Band gaps for a set of crystals with the cubic perovskite structure

The values of band gaps below were calculated, not measured. They cover 12 crystals with the cubic perovskite structure and were obtained with r2SCAN+rVV10 in VASP. All structures come from an earlier relaxation with r2SCAN. The mean atomic mass is not a result of the calculations. It follows from the formula.

\begin{tabular}{lrr}
\hline
crystal & band gap (eV) & mean atomic mass (u) \\
\hline
PbZrO3 & 2.763 & 69.28 \\
BaZrO3 & 3.700 & 55.31 \\
CsPbBr3 & 2.017 & 115.96 \\
LaCoO3 & 0.000 & 49.17 \\
BaTaO3 & 0.000 & 73.26 \\
SrZrO3 & 3.861 & 45.37 \\
SrHfO3 & 4.322 & 62.82 \\
HfPbO3 & 2.882 & 86.74 \\
KNiF3 & 2.389 & 30.96 \\
TiPbS3 & 0.000 & 70.25 \\
BaTiO3 & 2.188 & 46.64 \\
PbTiO3 & 1.936 & 60.61 \\
\hline
\end{tabular}

With a mean atomic mass of 69.28 u, PbZrO3 nearly matches TiPbS3 at 70.25 u. The band gap is 2.763 eV for PbZrO3 but 0.000 eV for TiPbS3. Between the mean atomic mass and the band gap, this table shows no clear connection. For the 3 crystals that contain zirconium, the mean band gap is 3.441 eV. For the rest it is 1.748 eV.